## Maximum atomic spin moment and density of states near the Fermi level of point defects in crystals that contain gold

Calculations with PBEsol, run in the unnamed code, provide the maximum atomic spin moment and density of states near the Fermi level of the 14 point defects in crystals that contain gold listed below.

```
crystal      crystal structure                                           defect  max. spin moment of an atom (μB)  DOS within 0.4 eV of the Fermi level (states/eV per atom)
TiAu2                   I4/mmm                       Pt-doped, cell of 27 atoms                             0.286                                                       0.69
Co2AuSn                   Pmmm  12.5% In, +1% biaxial strain in the (100) plane                             0.562                                                       1.07
Ni7Au                    Fm-3m                       Zn-doped, cell of 32 atoms                             0.665                                                       1.48
NbAu2                   P6/mmm                        V-doped, cell of 27 atoms                             0.716                                                       0.42
In2CoAu2                  P3m1      middle pair of Cu dopants, cell of 30 atoms                             1.031                                                       0.78
Ni2CuAu3Sn2               Amm2                       Co-doped, cell of 32 atoms                             1.230                                                       0.57
Ti3Au                    Pm-3n                       Mn-doped, cell of 32 atoms                             1.794                                                       1.01
AuSn                 NiAs type                       Fe-doped, cell of 32 atoms                             2.077                                                       0.39
Ni4CuAuSn2                R-3m                       Fe-doped, cell of 32 atoms                             2.157                                                       0.58
Cr2GaAuO4                 C2/m    25% Rh, −1% biaxial strain in the (001) plane                             2.261                                                       0.22
Au5Sn                      R32                        V-doped, cell of 24 atoms                             2.394                                                       0.40
Cu3AuSn4                 P-3m1                       Mn-doped, cell of 32 atoms                             2.750                                                       0.36
CrAu7                    Fm-3m     Au vacancy (next to 12 Au), cell of 31 atoms                             3.709                                                       0.36
Mn2NiAuSb2                 R3m              Au-on-Ni antisite, cell of 24 atoms                             3.971                                                       0.37
```

As a rule, those crystals whose density of states near the Fermi level is higher have a maximum atomic spin moment that is smaller. Not every pair follows the trend. Mn-doped Ti3Au, whose density of states near the Fermi level is higher than that of V-doped NbAu2 (1.01 states/eV per atom versus 0.42 states/eV per atom), has a maximum atomic spin moment of 1.794 μB, which is larger than the 0.716 μB found for V-doped NbAu2. At the upper end of the range of maximum atomic spin moments stands the Au-on-Ni antisite in Mn2NiAuSb2 with 3.971 μB, and at the lower end Pt-doped TiAu2 with 0.286 μB.